## A computational survey of formation energy and net spin moment per atom in crystals of space group Amm2

The formation energy and net spin moment per atom of 10 crystals of space group Amm2 were determined by PBE calculations in GPAW 26.7.0 and are presented below.

| crystal | formation energy (eV/atom) | net moment per atom (μB) |
|---|---|---|
| KScRu2O6 | −1.519 | 0.164 |
| Cd3NiS4 | −0.466 | 0.246 |
| MnCoB2 | −0.377 | 0.432 |
| Hf2MnAl2Mo | −0.343 | 0.195 |
| Y2Fe5Ni5 | −0.194 | 1.132 |
| MnFeCoPt | −0.088 | 2.201 |
| MnFeCoNi | −0.004 | 2.126 |
| MnFeCoPd | 0.020 | 2.177 |
| FeCu2Sn | 0.095 | 0.582 |
| Mn3CuAu2Sn2 | 0.126 | 1.242 |

In general, the formation energy is higher where the net spin moment per atom is larger, although the relation is not strict. This tendency is not without exceptions. Although MnFeCoPt has the larger net spin moment per atom (2.201 μB against 0.582 μB for FeCu2Sn), its formation energy of −0.088 eV/atom is lower than that of FeCu2Sn, 0.095 eV/atom. A comparable exception arises for MnFeCoPd and Mn3CuAu2Sn2. The larger net spin moment per atom belongs to MnFeCoPd (2.177 μB, compared with 1.242 μB for Mn3CuAu2Sn2), but the formation energy of MnFeCoPd, 0.020 eV/atom, is lower than that of Mn3CuAu2Sn2, 0.126 eV/atom. The largest net spin moment per atom in the table, 2.201 μB, belongs to MnFeCoPt, and the smallest, 0.164 μB, to KScRu2O6. Separating the 5 crystals that contain iron from the rest gives mean net spin moment per atom values of 1.644 μB and 0.456 μB, respectively. In the series MnFeCoNi 2.126 μB, MnFeCoPd 2.177 μB, MnFeCoPt 2.201 μB, where a single element is replaced by the next member of its group, the net spin moment per atom increases at every step.